## Calculated density and volume per atom for crystals that contain tin

So what we're looking at is density and volume per atom for 13 crystals that contain tin, all calculated with GFN1-xTB in tblite.

| crystal | structure | density (g/cm³) | volume per atom (Å³) |
|---|---|---|---|
| Si3GeSn6 | Cm | 5.1 | 28.5 |
| SiGe3Sn4 | Pm | 5.3 | 28.0 |
| Ge3Sn2 | R-3m | 5.5 | 27.5 |
| Ge5Sn3 | Pmm2 | 5.5 | 27.1 |
| SiSn | C2/c | 4.6 | 26.7 |
| Ge3Sn | P6_3mc | 5.3 | 26.2 |
| SiGeSn | Imm2 | 4.7 | 25.7 |
| SiGe2Sn | I2_12_12_1 | 4.8 | 25.4 |
| SiGe2Sn | P-4m2 | 4.8 | 25.2 |
| Si3Sn | Pmma | 3.5 | 24.3 |
| Si4GeSn | Imm2 | 3.5 | 23.9 |
| Si4Sn | I-4m2 | 3.2 | 23.7 |
| Si4GeSnC4 | Imm2 | 4.4 | 13.2 |

Now compare volume per atom with density: crystals with a larger volume per atom mostly have a higher density too. If you compare Si3GeSn6 with Ge5Sn3, it goes against the trend. Si3GeSn6 has the larger volume per atom (28.5 Å³ against 27.1 Å³), and still its density (5.1 g/cm³) is lower than that of Ge5Sn3 (5.5 g/cm³).

There is another exception in SiSn and SiGe2Sn (I2_12_12_1). Of the two, SiSn has the larger volume per atom, 26.7 Å³ against 25.4 Å³, yet its density is lower than that of SiGe2Sn (I2_12_12_1): 4.6 g/cm³ compared with 4.8 g/cm³. Taking the mean atomic mass in u and dividing it by the volume per atom in Å³ gives the density, once we multiply by 1.6605 to express it in g/cm³. The volume per atom spans from 13.2 Å³ for Si4GeSnC4 up to 28.5 Å³ for Si3GeSn6.